**Crystals of two elements: Young's modulus, transverse speed of sound and mean nearest-neighbour distance**

This table covers 6 crystals of two elements. For each crystal it gives the Young's modulus, transverse speed of sound and mean nearest-neighbour distance. The values come from calculations with PW91 in SIESTA 5.4.2.

```
crystal             Young's modulus (GPa)  transverse speed of sound (km/s)  mean nearest-neighbour distance (Å)
SrBr2 (fluorite)                       27                              1.58                                 3.23
ZnPt3 (Cu3Au type)                    175                              1.90                                 2.78
PdIr (P4/mmm)                         279                              2.51                                 2.75
MgTe (rock salt)                       75                              2.57                                 3.00
CdO (rock salt)                       140                              2.60                                 2.39
VH2 (fluorite)                        240                              4.46                                 1.82
```

No crystal in the table has a mean nearest-neighbour distance above that of SrBr2, which is 3.23 Å. No crystal has one below that of VH2, which is 1.82 Å. As a rule, a higher transverse speed of sound goes with a smaller mean nearest-neighbour distance in this table. An exception is MgTe. Its transverse speed of sound of 2.57 km/s is higher than the 1.90 km/s of ZnPt3. Its mean nearest-neighbour distance of 3.00 Å is larger than the 2.78 Å of ZnPt3. A similar transverse speed of sound does not mean a similar mean nearest-neighbour distance. MgTe and CdO show this. Their transverse speeds of sound are 2.57 km/s and 2.60 km/s, their mean nearest-neighbour distances 3.00 Å and 2.39 Å.